Table of maximum gap near the Fermi level and change in volume per atom for point defects in crystals that contain oxygen

We now look at 9 point defects in crystals that contain oxygen. Their maximum gap near the Fermi level and change in volume per atom, as given below, come from PBEsol calculations carried out in the unnamed code.

| crystal | crystal structure | defect | max. gap near the Fermi level (eV) | change in volume (%) |
|---|---|---|---|---|
| AlGaO3 | Cm | Si-doped, cell of 30 atoms | 2.955 | -0.28 |
| Li2NbBiO6 | R-3 | 25% Sn | 1.526 | -0.64 |
| LaCO | C2/m | P-doped, cell of 24 atoms | 1.424 | 2.18 |
| BiVO4 | I4_1/amd | 12.5% W | 2.539 | 1.43 |
| CdHClO | P6_3mc | P-doped, cell of 32 atoms | 1.446 | 5.85 |
| GeO2 | rutile | 12.5% Pb | 0.889 | 6.05 |
| SrSO3 | P2_1/m | Se-doped, cell of 30 atoms | 4.051 | 1.41 |
| Ga4GeO8 | C2/m | Se-doped, cell of 39 atoms | 1.842 | 1.99 |
| YTaO4 | C2/c | Nb-doped, cell of 24 atoms | 3.734 | 0.01 |

There is a general tendency for the maximum gap near the Fermi level to be smaller in crystals whose change in volume per atom is larger. Compare Se-doped SrSO3 with Li2NbBiO6 with 25% Sn. Although the change in volume per atom of Se-doped SrSO3 (1.41 %) is larger than that of Li2NbBiO6 with 25% Sn (-0.64 %), the maximum gap near the Fermi level of Se-doped SrSO3 (4.051 eV) is larger than that of Li2NbBiO6 with 25% Sn (1.526 eV).